Calculated density of states near the Fermi level and work function for 13 films that contain copper. Method: LDA. Code: GPAW. Crystal structures: relaxed with PBE first. The values here were calculated on those.

| crystal | crystal structure | film | DOS within 0.2 eV of the Fermi level (states/eV per atom) | work function (eV) |
|---|---|---|---|---|
| CuPt2Ge3(100) | – | 12 Å, Cu at the surface | 0.473 | 4.6 |
| Al4CuIr(100) | I422 | 6.1 Å | 0.399 | 4.5 |
| Al3Cu2(10-10) | P-3m1 | 7.2 Å | 0.411 | 4.6 |
| Cu2Ag(0001) | – | 7 Å, Cu at the surface | 0.354 | 4.6 |
| Al2CuRu(110) | Cmme | 8.7 Å | 0.521 | 4.9 |
| Li2Zn3Cu(111) | – | 11 Å, Cu at the surface | 0.377 | 4.6 |
| CuSi2P3(11-20) | P3m1 | 5.6 Å | 0.446 | 5.1 |
| Al3Cu2Au(001) | – | 13 Å, Au at the surface | 0.304 | 5.0 |
| CuAsS(001) | Pnma | 10.9 Å | 0.425 | 5.1 |
| CuPt(11-20) | R-3m | 6.8 Å | 0.710 | 5.0 |
| YCu(110) | – | 7 Å, Y at the surface | 0.920 | 3.4 |
| ZrCuSiAs(100) | P4/nmm | 7.3 Å | 0.513 | 4.8 |
| FeCu3(110) | P4/mmm | 3.6 Å | 0.547 | 4.5 |

Density of states near the Fermi level runs from 0.304 states/eV per atom for Al3Cu2Au(001) up to 0.920 states/eV per atom for YCu(110). Sorting by density of states near the Fermi level says little about work function here.